# The distance to the site's neighbours and change in volume per atom of point defects in crystals that contain cobalt

For 9 point defects in crystals that contain cobalt, we calculated the distance to the site's neighbours and change in volume per atom with r2SCAN, using the unnamed code, and gathered the results in the table.

```
crystal,crystal structure,defect,mean distance to neighbours (Å),change in volume (%)
CoBi3,Pnma,8.33% In,2.789,-2.654
Zr6In2Co,P-62m,16.7% Mg,3.129,-0.119
Al3FeCo4,Im-3m,"Cr-doped, cell of 32 atoms",2.456,0.032
Al6Co3NiRu2,Pmmm,"Ge-doped, cell of 24 atoms",2.662,0.113
TiCo2,cubic Laves,"Nb-doped, cell of 24 atoms",2.773,0.566
TaNb2Co3,P4/mmm,"Zr-doped, cell of 24 atoms",2.721,0.967
Co5Ni4,I4/mmm,"Pd-doped, cell of 27 atoms",2.531,1.685
CoSi,P2_13,12.5% Al,2.557,4.431
CoSO4,Cmcm,"Cl-doped, cell of 36 atoms",2.310,7.468
```

Cl-doped CoSO4 has the largest change in volume per atom in the table, at 7.468 %, and CoBi3 with 8.33% In the smallest, at -2.654 %. A larger change in volume per atom mostly comes with a smaller distance to the site's neighbours. Not every crystal fits. Zr-doped TaNb2Co3 has a change in volume per atom of 0.967 % and Cr-doped Al3FeCo4 one of 0.032 %, so the change in volume per atom of Zr-doped TaNb2Co3 is larger. Yet the distance to the site's neighbours of Zr-doped TaNb2Co3 is larger: 2.721 Å against 2.456 Å.